For 9 crystals that contain strontium, band gaps were calculated with LDA (VWN), using FLEUR. The table gives the results. These calculations used structures already relaxed with PBEsol. The formula alone gives the mean atomic mass. It is not an output of the calculations.

| crystal | structure | band gap (eV) | mean atomic mass (u) |
|---|---|---|---|
| SrFeO3 | cubic perovskite | 0.0 | 38 |
| Sr2ZrTiO6 | P4/mmm | 2.3 | 41 |
| CsSrH3 | cubic perovskite | 2.4 | 45 |
| SrAl2 | cubic Laves | 0.0 | 47 |
| SrTi2PbO6 | Pmm2 | 2.0 | 49 |
| BaSrZnWO6 | F-43m | 2.9 | 57 |
| Sr6Si2SO | C2/m | 0.5 | 63 |
| SrSe | rock salt | 2.0 | 83 |
| SrBi3 | Cu3Au type | 0.0 | 179 |

Here the band gap varies without a clear connection to the mean atomic mass.